### Elastic constant C11, bulk modulus, longitudinal speed of sound and mean nearest-neighbour distance of crystals of four elements

We begin with a table of 8 crystals of four elements and their elastic constant C11, bulk modulus, longitudinal speed of sound and mean nearest-neighbour distance. The values come from calculations with PET-OMAD-S, carried out in UPET.

| crystal | structure | C11 (GPa) | bulk modulus (GPa) | longitudinal speed of sound (km/s) | mean nearest-neighbour distance (Å) |
|---|---|---|---|---|---|
| CdSnPbSe3 | P3m1 | 82 | 55.02 | 3.43 | 2.910 |
| Rb2NbBiO6 | Fm-3m | 299 | 137.29 | 6.22 | 2.189 |
| YSc2BN4 | I4/mmm | 245 | 159.38 | 7.60 | 1.877 |
| AlBPN | R3m | 338 | 166.09 | 10.00 | 1.765 |
| HfInIrRu | F-43m | 318 | 203.73 | 4.78 | 2.770 |
| Ta3V2WC6 | P-6 | 397 | 270.73 | 6.17 | 2.080 |
| ZrTaNb2N4 | P-6m2 | 484 | 281.04 | 7.02 | 2.189 |
| Nb2V2CN3 | P4mm | 476 | 292.51 | 7.96 | 2.068 |

Of all the crystals listed, AlBPN has the highest longitudinal speed of sound, at 10.00 km/s. The lowest longitudinal speed of sound belongs to CdSnPbSe3, at 3.43 km/s. Crystals with a higher longitudinal speed of sound tend to have a smaller mean nearest-neighbour distance.

ZrTaNb2N4 and Ta3V2WC6 are one example that goes against this tendency. ZrTaNb2N4 has the higher longitudinal speed of sound (7.02 km/s against 6.17 km/s), but its mean nearest-neighbour distance is larger: 2.189 Å against 2.080 Å. The 4 crystals that contain nitrogen have a mean longitudinal speed of sound of 8.14 km/s, while the others average 5.15 km/s.